### Point defects in crystals that contain oxygen and their calculated maximum atomic spin moment and maximum gap near the Fermi level

For 9 point defects in crystals that contain oxygen, the maximum atomic spin moment and maximum gap near the Fermi level were obtained from HSE06 calculations in the unnamed code and are collected in the following table. The crystal structures had been relaxed beforehand with PBEsol.

| crystal | crystal structure | defect | max. spin moment of an atom (μB) | max. gap near the Fermi level (eV) |
|---|---|---|---|---|
| TiSi2O6 | C222 | Ta-doped, cell of 36 atoms | 0.26 | 3.714 |
| GaCuO2 | P6_3/mmc | N-doped, cell of 32 atoms | 0.30 | 1.502 |
| KLi4NbO5 | P-1 | W-doped, cell of 44 atoms | 0.40 | 3.428 |
| ZrHf3O8 | Pmm2 | Hf vacancy (site 1 of 2), cell of 23 atoms | 0.74 | 3.737 |
| Ca3SiO5 | R3m | Ca vacancy (site 1 of 3), cell of 26 atoms | 0.79 | 3.426 |
| LuScSi2O7 | C2 | Si vacancy, cell of 32 atoms | 0.90 | 3.195 |
| TiNiO3 | R-3 | Cr-doped, cell of 40 atoms | 2.40 | 3.398 |
| V2Mn2O7 | C2/m | Mn interstitial, cell of 34 atoms | 3.99 | 0.322 |
| ZrO2 | P2_1/c | Gd-doped, cell of 24 atoms | 6.90 | 4.529 |

When the maximum gap near the Fermi level is compared with the maximum atomic spin moment, no clear pattern emerges. Among the crystals considered, Gd-doped ZrO2 has the largest maximum gap near the Fermi level, at 4.529 eV, while the smallest maximum gap near the Fermi level, 0.322 eV, is obtained for the Mn interstitial in V2Mn2O7.